### Results for point defects in crystals that contain oxygen: maximum atomic spin moment and gap between filled and empty levels

The following table presents the maximum atomic spin moment and gap between filled and empty levels of 12 point defects in crystals that contain oxygen, as calculated with RPBE using Quantum ESPRESSO 7.5. The calculations rest on crystal structures obtained beforehand by relaxation with PBEsol.

```
crystal,crystal structure,defect,max. spin moment of an atom (μB),gap between filled and empty levels (eV)
Li3PO4,P-43n,"Pb-doped, cell of 32 atoms",0.159,1.21
SiGeO4,C222_1,"Sb-doped, cell of 24 atoms",0.198,0.64
InCuO2,R-3m,"O interstitial, cell of 29 atoms",0.428,0.31
LaYNb2O8,C2,12.5% P,0.350,0.20
MgZnO2,R-3m,"N-doped, +2.4% biaxial strain in the (0001) plane, cell of 28 atoms",0.461,0.15
MgTiO3,C2/m,"P-doped, cell of 30 atoms",0.243,0.11
ZrHf3O8,I-42m,"Bi-doped, cell of 24 atoms",0.128,0.04
TaNbO5,Pmm2,10% N,0.690,0.00
MgZnCdO3,P3m1,"Cd vacancy, cell of 23 atoms",0.246,0.00
AlGaO3,R32,"F interstitial, cell of 41 atoms",0.240,0.00
Zr3HfO8,Amm2,"Nb-doped, cell of 24 atoms",0.450,0.00
HfSiO4,I4_1/a,"H interstitial, cell of 25 atoms",0.136,0.00
```

The values given here reveal no systematic dependence of the gap between filled and empty levels on the maximum atomic spin moment.